Listed: densities of states near the Fermi level of 11 crystals of two elements, computed with PBE in GPAW. The crystal structures had been relaxed with a different method, LDA, before these calculations. The mean atomic mass is not a calculated result. It follows from the formula.

```
crystal	structure	mean atomic mass (u)	DOS within 0.2 eV of the Fermi level (states/eV per atom)
MoC	NiAs type	54	0.4
PbC	WC type	110	0.5
RhRu2	C2/c	102	0.8
TaN	P-62m	97	0.1
Fe7Pd	Im-3m	62	1.0
MoO2	rutile	43	0.3
TaN	WC type	97	0.0
Mg3Cd	Cu3Au type	46	0.4
Ag2F	CdI2 type	78	0.1
WP2	Cmc2_1	82	0.2
Fe4N	P-43m	47	1.2
```

Knowing the density of states near the Fermi level of a crystal here says little about its mean atomic mass. The density of states near the Fermi level ranges from 0.0 states/eV per atom for TaN (WC type) to 1.2 states/eV per atom for Fe4N.